Using UPET 0.3.1 and PET-OMat-S, we calculated the distance to the site's neighbours and change in volume per atom of 10 point defects in crystals that contain nitrogen, and the table that follows lists them for each crystal.

```
crystal     crystal structure                      defect  mean distance to neighbours (Å)  change in volume (%)
Si3Ge3N8                   Cc   V-doped, cell of 28 atoms                            1.856                 0.610
CdGeN2                   P3m1                       25% C                            1.894                 0.445
InAlN2                   P3m1  Ge-doped, cell of 36 atoms                            1.967                 0.929
GaInSbN                  P3m1                    11.1% Sn                            2.160                 1.781
NbVN2                   P-6m2                    11.1% Ta                            2.202                −0.069
GaInN2                     Cm                    16.7% Cd                            2.236                 3.144
InN                 rock salt  Zr-doped, cell of 32 atoms                            2.289                 0.337
Hf3TiN4                 Pm-3m  Zr-doped, cell of 32 atoms                            2.299                 1.120
Zr3HfTi2N6               Amm2                     8.33% O                            2.334                 0.197
AlGa3P2N2                  Pm  As-doped, cell of 32 atoms                            2.382                 0.798
```

If you compare the distance to the site's neighbours with the change in volume per atom, you will not find a consistent pattern in this table. The distance to the site's neighbours ranges from 1.856 Å for V-doped Si3Ge3N8 up to 2.382 Å for As-doped AlGa3P2N2.